The table lists the volume per atom, Poisson's ratio and minimum optical phonon frequency of 6 crystals that contain zirconium, all calculated with SevenNet-l3i5+D3(BJ) in SevenNet.

\begin{tabular}{lrrrr}
\hline
crystal & structure & volume per atom (Å³) & Poisson's ratio & min. optical phonon at Γ (cm⁻¹) \\
\hline
Zr2HfSe6 & C2/m & 24.662 & 0.27 & 53 \\
Zr2Hf3S10 & C2/m & 21.813 & 0.24 & 38 \\
ZrNb2Si3O12 & P1 & 16.190 & 0.33 & 37 \\
Sr2ZrTiO6 & Amm2 & 13.528 & 0.37 & 68 \\
Ba2Zr2Ti3O12 & R-3 & 12.837 & 0.29 & 88 \\
ZrGeO4 & Cmmm & 11.369 & 0.30 & 129 \\
\hline
\end{tabular}

Crystals with a higher minimum optical phonon frequency mostly have a smaller volume per atom. An exception is Zr2HfSe6 against ZrNb2Si3O12: Zr2HfSe6 has the higher minimum optical phonon frequency of the two (53 cm⁻¹ against 37 cm⁻¹), yet its volume per atom of 24.662 Å³ is larger than that of ZrNb2Si3O12 (16.190 Å³). At 24.662 Å³, the volume per atom of Zr2HfSe6 is the largest in the set. That of ZrGeO4, 11.369 Å³, is the smallest.